### Surface energy, ionisation energy and band gap of films with (11-20) faces

The values below are calculated, not measured. They give the surface energy, ionisation energy and band gap of 8 films with (11-20) faces, from PBEsol runs in VASP 6.6.1.

```
crystal          crystal structure    film  surface energy (J/m²)  ionisation energy (eV)  band gap (eV)
Al2O3(11-20)                  R-3c   4.8 Å                    2.1                   6.731          2.975
GaInN2(11-20)                  R3m   8.4 Å                    1.4                   5.291          0.634
SrCeO3(11-20)                 P3m1   5.7 Å                    0.9                   4.236          1.911
LaCuO2(11-20)                 R-3m   9.5 Å                    0.8                   3.433          1.874
SrAs2O6(11-20)               P-31m   4.9 Å                    0.7                   6.614          3.153
LaAlH6(11-20)                 R-3m  16.1 Å                    0.6                   5.316          2.064
Zn3Cd2S5(11-20)                R3m   3.9 Å                    0.3                   6.141          2.602
CuCl(11-20)               wurtzite   3.7 Å                    0.1                   4.869          1.658
```

The band gap ranges from 0.634 eV for GaInN2(11-20) to 3.153 eV for SrAs2O6(11-20). The band gap and the ionisation energy tend to rise together. A larger band gap usually comes with a higher ionisation energy. Among the departures from this tendency is SrCeO3(11-20). Its band gap of 1.911 eV exceeds the 0.634 eV of GaInN2(11-20), whereas its ionisation energy (4.236 eV) is lower than the 5.291 eV found for GaInN2(11-20).